### Ionisation energy, band gap and electron affinity for a set of films that contain phosphorus

Here 19 films that contain phosphorus are compared by their ionisation energy, band gap and electron affinity, each value calculated with HSE06@PBE as implemented in GPAW 26.7.0. These values were computed on structures relaxed beforehand with PBE.

<table>
<tr><th>crystal</th><th>crystal structure</th><th>film</th><th>ionisation energy (eV)</th><th>band gap (eV)</th><th>electron affinity (eV)</th></tr>
<tr><td>Al5As2P3(100)</td><td>Imm2</td><td>5.9 Å</td><td>5.90</td><td>0.981</td><td>4.918</td></tr>
<tr><td>Al3Ga3Sb3As2P(10-10)</td><td>P31m</td><td>18.8 Å</td><td>4.81</td><td>0.995</td><td>3.818</td></tr>
<tr><td>Al4GaAs2P3(100)</td><td>Imm2</td><td>5.9 Å</td><td>5.92</td><td>1.060</td><td>4.861</td></tr>
<tr><td>Al2Ga3AsP4(100)</td><td>Imm2</td><td>5.9 Å</td><td>5.92</td><td>1.137</td><td>4.781</td></tr>
<tr><td>Ga5In10As11P4(11-20)</td><td>–</td><td>11 Å, P at the surface</td><td>5.36</td><td>1.170</td><td>4.191</td></tr>
<tr><td>Al5P4N(100)</td><td>Imm2</td><td>5.6 Å</td><td>5.85</td><td>1.172</td><td>4.683</td></tr>
<tr><td>In2SbP(110)</td><td>–</td><td>8 Å, Sb at the surface</td><td>4.60</td><td>1.188</td><td>3.410</td></tr>
<tr><td>Al4SbAsP2(010)</td><td>Cm</td><td>10.1 Å</td><td>5.60</td><td>1.323</td><td>4.278</td></tr>
<tr><td>Al4GaP5(100)</td><td>I-4</td><td>13.1 Å</td><td>5.98</td><td>1.494</td><td>4.485</td></tr>
<tr><td>ZnSiP2(110)</td><td>I-42d</td><td>13.4 Å</td><td>6.03</td><td>1.574</td><td>4.456</td></tr>
<tr><td>AlGa2In3As3P3(10-10)</td><td>P31m</td><td>12.3 Å</td><td>5.31</td><td>1.600</td><td>3.712</td></tr>
<tr><td>GaInAsP(010)</td><td>Cm</td><td>8.3 Å</td><td>5.46</td><td>1.749</td><td>3.706</td></tr>
<tr><td>AlInP2(11-20)</td><td>R3m</td><td>10.1 Å</td><td>5.86</td><td>1.779</td><td>4.079</td></tr>
<tr><td>AlGaInP3(11-20)</td><td>P3m1</td><td>8.0 Å</td><td>5.91</td><td>2.093</td><td>3.817</td></tr>
<tr><td>GaP(10-10)</td><td>wurtzite</td><td>6.7 Å</td><td>5.78</td><td>2.301</td><td>3.476</td></tr>
<tr><td>GaInP2(100)</td><td>Pmn2_1</td><td>8.1 Å</td><td>5.86</td><td>2.384</td><td>3.475</td></tr>
<tr><td>AlGa2InP4(010)</td><td>Cm</td><td>7.9 Å</td><td>5.96</td><td>2.430</td><td>3.535</td></tr>
<tr><td>AlGa2As2P(100)</td><td>Imm2</td><td>4.0 Å</td><td>5.91</td><td>2.573</td><td>3.341</td></tr>
<tr><td>InP(11-20)</td><td>wurtzite</td><td>4.2 Å</td><td>6.01</td><td>2.686</td><td>3.328</td></tr>
</table>

Reading down the column, InP(11-20) has the largest band gap, 2.686 eV, and Al5As2P3(100) the smallest, 0.981 eV. Next, set electron affinity against band gap. On the whole, the crystals with a larger electron affinity are those with a smaller band gap.

Against the tendency, AlInP2(11-20) combines a larger electron affinity than In2SbP(110) (4.079 eV against 3.410 eV) with a band gap that is larger (1.779 eV against 1.188 eV). For Al3Ga3Sb3As2P(10-10) the electron affinity is 3.818 eV, for AlGaInP3(11-20) it is 3.817 eV, nearly equal. Their band gap, however, is 0.995 eV and 2.093 eV respectively. Averaged over the 3 crystals that contain antimony, the band gap comes to 1.169 eV, compared with 1.761 eV for the rest.